## Crystals of space group P3m1 that contain phosphorus: bulk modulus, elastic constant C33, density and Young's modulus

For 13 crystals of space group P3m1 that contain phosphorus, the bulk modulus, elastic constant C33, density and Young's modulus were calculated with PET-OMat-S+D3(BJ). The calculations were run in UPET, and the results are collected in the table.

```
crystal	bulk modulus (GPa)	C33 (GPa)	density (g/cm³)	Young's modulus (GPa)
Ga2AsP	72.7	160	4.7	107.88
Al2AsP	79.9	164	3.1	107.57
Al3Ga3As5P	72.0	144	4.3	103.81
Al2InP3	79.6	155	3.3	102.24
GaInP2	70.6	157	4.5	94.67
GaIn5P6	67.3	130	4.7	82.20
Al2GaSb2P	59.7	121	4.3	80.32
In2AsP	57.6	117	5.2	70.97
Ga4In4Sb4As3P	52.0	113	5.4	66.93
TiPBr	35.8	48	4.2	57.32
ZrPCl	34.2	38	3.8	53.43
ZrPI	28.1	34	5.2	46.69
Zn4P2IBr	33.7	39	4.5	31.49
```

- Crystals with a higher bulk modulus tend to have a higher elastic constant C33 as well.
- This does not hold for every pair. Al3Ga3As5P has a higher bulk modulus than GaInP2 (72.0 GPa against 70.6 GPa), but a lower elastic constant C33 (144 GPa against 157 GPa).
- The highest elastic constant C33 in the table is found for Al2AsP (164 GPa), the lowest for ZrPI (34 GPa).